## Films that contain hydrogen and their electron affinity, minimum direct gap and ionisation energy

This covers 6 films that contain hydrogen. For each one the table gives electron affinity, minimum direct gap and ionisation energy, calculated with r2SCAN+D4 in VASP. The structures were relaxed first, with PBEsol. These calculations used them as they were.

| crystal | crystal structure | film | electron affinity (eV) | minimum direct gap (eV) | ionisation energy (eV) |
|---|---|---|---|---|---|
| Sr2MgH6(10-10) | P-3m1 | 18.7 Å | 0.78 | 2.2 | 3.0 |
| Sr4H7F(001) | – | 14 Å, F at the surface | 0.75 | 3.6 | 4.3 |
| LiTeH(110) | Pmc2_1 | 3.7 Å | 1.81 | 3.7 | 5.5 |
| Sr4H7Br(001) | – | 14 Å, Br at the surface | 2.44 | 4.0 | 6.2 |
| Sr4H7Cl(001) | – | 14 Å, Cl at the surface | 2.12 | 4.0 | 5.8 |
| Mg3H2Cl4(100) | I4/mmm | 14.6 Å | 3.24 | 4.5 | 7.8 |

If you sort by minimum direct gap, the ionisation energy mostly rises along with it. A larger minimum direct gap tends to mean a higher ionisation energy. Sr2MgH6(10-10) has the lowest ionisation energy here, 3.0 eV. At the other end is Mg3H2Cl4(100), with 7.8 eV.